The table below lists the band gap and effective electron mass of 15 crystals that contain magnesium, all calculated with r2SCAN+D4 in VASP. All calculations start from structures relaxed earlier with r2SCAN.

| crystal | band gap (eV) | electron mass (mₑ) |
|---|---|---|
| MgCdS2O8 (Amm2) | 4.586 | 0.49 |
| Mg5ZnO6 (P-6m2) | 3.270 | 0.38 |
| SrMgO2 (Pnma) | 4.372 | 0.38 |
| Mg3Zn2CdO6 (P3m1) | 1.419 | 0.33 |
| MgInSiN3 (Cc) | 2.516 | 0.30 |
| MgZnIn2Si2N6 (P1) | 2.257 | 0.27 |
| Mg2Zn2CdO5 (Imm2) | 1.648 | 0.26 |
| Mg2ZnCd2O5 (Cm) | 1.310 | 0.24 |
| Mg7HgTe8 (Pm) | 1.738 | 0.20 |
| MgCd2HgS4 (I-42m) | 1.610 | 0.18 |
| MgZnSe2 (R3m) | 2.239 | 0.16 |
| Mg3Zn2CdSe6 (P3m1) | 1.848 | 0.16 |
| Mg3Zn2CdTe6 (P3m1) | 1.631 | 0.14 |
| MgCd2HgTe2S2 (Cm) | 0.479 | 0.13 |
| MgHg4S5 (I-4) | 0.565 | 0.08 |

Among these crystals, MgCdS2O8 has the largest band gap, at 4.586 eV, while MgCd2HgTe2S2 has the smallest band gap, at 0.479 eV. As a rule, though not without exceptions, a crystal with a larger band gap in this table also has a larger effective electron mass. Not every crystal fits, though. MgZnSe2 has a band gap of 2.239 eV against 1.419 eV for Mg3Zn2CdO6, but its effective electron mass, at 0.16 mₑ, is smaller than the 0.33 mₑ of Mg3Zn2CdO6. Mg3Zn2CdSe6 and Mg2ZnCd2O5 break the pattern as well: Mg3Zn2CdSe6 has the larger band gap (1.848 eV against 1.310 eV), yet its effective electron mass is smaller than that of Mg2ZnCd2O5 (0.16 mₑ against 0.24 mₑ). For the 4 entries that contain mercury, the mean band gap comes to 1.098 eV, while the remaining crystals average 2.463 eV.